# Calculated distance to the site's neighbours and change in volume per atom for nitrogen-doped crystals

This memo covers 9 nitrogen-doped crystals. For each one the table gives distance to the site's neighbours and change in volume per atom, as calculated with CHGNet 0.3.0+D3(BJ) in the chgnet package.

| crystal | crystal structure | defect | mean distance to neighbours (Å) | change in volume (%) |
|---|---|---|---|---|
| PbO2 | Pa-3 | N-doped, cell of 48 atoms | 2.262 | 0.08 |
| In4AsP3 | P-43m | N-doped, cell of 32 atoms | 2.167 | -3.59 |
| Mg2H2O3 | P-3m1 | N-doped, cell of 28 atoms | 2.154 | 0.96 |
| HfSnSe3S | P3m1 | N-doped, cell of 24 atoms | 2.153 | -2.56 |
| WMoSeS3 | P3m1 | N-doped, cell of 36 atoms | 2.066 | -1.13 |
| SiSnC2 | P-4m2 | N-doped, cell of 32 atoms | 2.048 | -0.33 |
| MgZnO2 | P3m1 | N-doped, cell of 32 atoms | 2.009 | 0.62 |
| Zn2SeS | P-4m2 | N-doped, +2% biaxial strain in the (001) plane, cell of 32 atoms | 1.977 | -3.60 |
| MgZnW2O8 | P2 | N-doped, cell of 24 atoms | 1.774 | 0.49 |

The largest change in volume per atom in the table belongs to N-doped Mg2H2O3, at 0.96 %, and the smallest to N-doped Zn2SeS, at -3.60 %. We could not find any clear link between change in volume per atom and distance to the site's neighbours in these results. If we split the table, the 4 crystals that contain oxygen come to 0.54 % on average for change in volume per atom, and the remaining ones to -2.24 %.